Here I have collected volume per atom, band gap, formation energy and density for 9 crystals of space group P-3m1. All values were calculated with WC, using Quantum ESPRESSO. With WC, calculated band gaps tend to come out smaller than the measured values.

```
crystal,volume per atom (Å³),band gap (eV),formation energy (eV/atom),density (g/cm³)
CaMg2Bi2,29.50,0.50,-0.585,5.7
CaMg2Sb2,27.76,0.71,-0.745,4.0
Mg2CdSb2,26.30,0.00,-0.198,5.1
In3Ni2,17.34,0.00,-0.196,8.8
LaScF6,14.67,5.35,-3.955,4.2
AlCu2Ag,13.73,0.00,-0.015,7.9
LuScF6,12.47,6.17,-4.036,5.6
AlInCu2O4,11.73,0.68,-1.539,5.9
AlGaCu2O4,10.45,1.31,-1.723,5.7
```

There is a tendency for the band gap to go down as the formation energy goes up, with some exceptions. The tendency does not hold for CaMg2Sb2 and AlInCu2O4. Although CaMg2Sb2 has the higher formation energy, −0.745 eV/atom compared with −1.539 eV/atom, its band gap of 0.71 eV is larger than the 0.68 eV of AlInCu2O4.